Listed below are the net spin moment per atom and volume per atom of 11 crystals of space group Pmm2, each of them calculated at the PBE+U level with VASP 6.6.1.

\begin{tabular}{lrr}
\hline
crystal & net moment per atom (μB) & volume per atom (Å³) \\
\hline
Fe9Ni3O16 & 0.071 & 11.14 \\
Zn3Cr8FeO16 & 0.143 & 10.93 \\
ZrV4Pb5O15 & 0.000 & 14.72 \\
ZrCrPb2O6 & 0.000 & 13.90 \\
MnCr8Ni3O16 & 0.107 & 10.93 \\
BaFe7O9 & 0.228 & 12.12 \\
Cr3Fe9O16 & 0.000 & 11.40 \\
Gd4Ir3Ge8 & 0.009 & 20.52 \\
La3GdCl4O4 & 0.583 & 19.37 \\
HfV4Pb5O15 & 0.000 & 14.60 \\
ZrMn4Pb5O15 & 0.483 & 13.21 \\
\hline
\end{tabular}

For the crystals considered here, knowing the volume per atom says little about the net spin moment per atom, as no consistent relation between them can be seen.